# Computed surface energy and work function of films that contain carbon

The table below lists surface energy and work function for 10 films that contain carbon. These are calculated values, obtained with PBEsol using VASP.

| crystal | crystal structure | film | surface energy (J/m²) | work function (eV) |
|---|---|---|---|---|
| Hf2TiCN2(11-20) | P3m1 | 4.7 Å | 3.47 | 3.41 |
| Hf2CN(11-20) | R-3m | 9.7 Å | 3.57 | 3.41 |
| V2C(010) | Pbcn | 5.7 Å | 3.70 | 3.58 |
| Ti2VC3(001) | Immm | 18.0 Å | 3.74 | 3.62 |
| Ti2AlC(11-20) | P6_3/mmc | 4.6 Å | 2.67 | 3.78 |
| TiTaC2(110) | P4/mmm | 8.8 Å | 1.75 | 3.89 |
| TaMoCN(11-20) | P-6m2 | 7.3 Å | 2.91 | 3.99 |
| Ta2Mo2CN(100) | I-4m2 | 6.5 Å | 2.34 | 4.17 |
| CrMoCN(11-20) | P3m1 | 8.3 Å | 2.69 | 4.28 |
| Si2Ge5C(11-20) | P3m1 | 5.7 Å | 0.60 | 4.72 |

The surface energy is highest for Ti2VC3(001), with 3.74 J/m², and lowest for Si2Ge5C(11-20), with 0.60 J/m². On the whole, the work function goes down as the surface energy goes up: where the surface energy is higher, the work function is usually smaller. CrMoCN(11-20) goes against this. Its surface energy is higher than that of TiTaC2(110) (2.69 J/m² against 1.75 J/m²), yet its work function is larger (4.28 eV against 3.89 eV).